# Fermi velocity and formation energy of crystals of two elements

For 13 crystals of two elements, we calculated the Fermi velocity and formation energy with PBEsol as implemented in GPAW. The mean atomic mass in the table is not a result of the calculations. It follows directly from the chemical formula.

```json
[
  {"crystal": "PtIr3 (Imm2)", "mean Fermi velocity (×10⁵ m/s)": 3.5, "formation energy (eV/atom)": 0.155, "mean atomic mass (u)": 192.94},
  {"crystal": "MoC (P6_3/mmc)", "mean Fermi velocity (×10⁵ m/s)": 4.0, "formation energy (eV/atom)": -0.123, "mean atomic mass (u)": 53.98},
  {"crystal": "TiTa3 (R-3m)", "mean Fermi velocity (×10⁵ m/s)": 4.0, "formation energy (eV/atom)": 0.038, "mean atomic mass (u)": 147.68},
  {"crystal": "VPt2 (Immm)", "mean Fermi velocity (×10⁵ m/s)": 4.7, "formation energy (eV/atom)": -0.560, "mean atomic mass (u)": 147.03},
  {"crystal": "CrAu3 (Cu3Au type)", "mean Fermi velocity (×10⁵ m/s)": 4.8, "formation energy (eV/atom)": 0.103, "mean atomic mass (u)": 160.73},
  {"crystal": "MnAs (zinc blende)", "mean Fermi velocity (×10⁵ m/s)": 4.9, "formation energy (eV/atom)": 0.343, "mean atomic mass (u)": 64.93},
  {"crystal": "TaGe (NiAs type)", "mean Fermi velocity (×10⁵ m/s)": 5.3, "formation energy (eV/atom)": -0.205, "mean atomic mass (u)": 126.79},
  {"crystal": "IrRu3 (Pmm2)", "mean Fermi velocity (×10⁵ m/s)": 5.9, "formation energy (eV/atom)": -0.044, "mean atomic mass (u)": 123.86},
  {"crystal": "NbGe2 (I4/mmm)", "mean Fermi velocity (×10⁵ m/s)": 7.1, "formation energy (eV/atom)": -0.383, "mean atomic mass (u)": 79.39},
  {"crystal": "TaW (CsCl type)", "mean Fermi velocity (×10⁵ m/s)": 7.1, "formation energy (eV/atom)": -0.096, "mean atomic mass (u)": 182.39},
  {"crystal": "Be3Sn (P-6m2)", "mean Fermi velocity (×10⁵ m/s)": 7.4, "formation energy (eV/atom)": 0.715, "mean atomic mass (u)": 36.44},
  {"crystal": "GeSn (P3m1)", "mean Fermi velocity (×10⁵ m/s)": 9.9, "formation energy (eV/atom)": 0.078, "mean atomic mass (u)": 95.67},
  {"crystal": "LiCd (CsCl type)", "mean Fermi velocity (×10⁵ m/s)": 11.2, "formation energy (eV/atom)": -0.246, "mean atomic mass (u)": 59.67}
]
```

The formation energy is highest for Be3Sn and lowest for VPt2. We find no clear link between the Fermi velocity and the formation energy in this set.